Crystals that contain niobium: formation energy, density and mean nearest-neighbour distance

This table contains 8 crystals that contain niobium and their formation energy, density and mean nearest-neighbour distance, each calculated with r2SCAN in VASP.

```
crystal             formation energy (eV/atom)  density (g/cm³)  mean nearest-neighbour distance (Å)
Sr2ScNbO6 (P4/mmm)                      -3.394             5.08                                2.135
NbSi2GeO8 (Pm)                          -2.582             5.32                                1.828
Ta3Nb5N8 (P-6m2)                        -1.372            10.71                                2.227
HfTa2NbC4 (P2/m)                        -0.859            12.35                                2.240
RbNbN2 (R-3m)                           -0.834             5.86                                2.324
NbWMoSi6 (Fmm2)                         -0.392             7.24                                2.618
TiNbCo6 (P4/mmm)                        -0.054             9.01                                2.512
NbW (Cmme)                              -0.037            13.65                                2.749
```

The largest mean nearest-neighbour distance in the table belongs to NbW, at 2.749 Å. The smallest mean nearest-neighbour distance belongs to NbSi2GeO8, at 1.828 Å. Where the mean nearest-neighbour distance is larger, the formation energy is usually higher as well. The tendency does not hold for Sr2ScNbO6 and NbSi2GeO8. Although Sr2ScNbO6 has the larger mean nearest-neighbour distance, 2.135 Å compared with 1.828 Å, its formation energy of -3.394 eV/atom is lower than the -2.582 eV/atom of NbSi2GeO8.